For 6 crystals with the cubic Laves structure, density of states near the Fermi level, degree of spin polarisation near the Fermi level and net spin moment per atom were computed using LDA in FLEUR, and the results are collected below. The crystal structures were relaxed beforehand with PBEsol.

```
crystal  DOS within 0.2 eV of the Fermi level (states/eV per atom)  degree of spin polarisation (%)  net moment per atom (μB)
GdMn2                                                        1.758                               30                      0.24
SrCo2                                                        1.679                               66                      0.73
ZrFe2                                                        1.364                               17                      0.79
ThFe2                                                        1.587                               46                      0.81
HfFe2                                                        1.298                                9                      0.84
LuFe2                                                        0.880                               14                      0.86
```

A larger net spin moment per atom tends to come with a lower density of states near the Fermi level in this set. Compare ThFe2 with ZrFe2. The net spin moment per atom of ThFe2 is 0.81 μB, that of ZrFe2 0.79 μB, and yet the density of states near the Fermi level of ThFe2 (1.587 states/eV per atom) is higher than that of ZrFe2 (1.364 states/eV per atom). Of all entries, GdMn2 has the highest density of states near the Fermi level (1.758 states/eV per atom) and LuFe2 the lowest (0.880 states/eV per atom).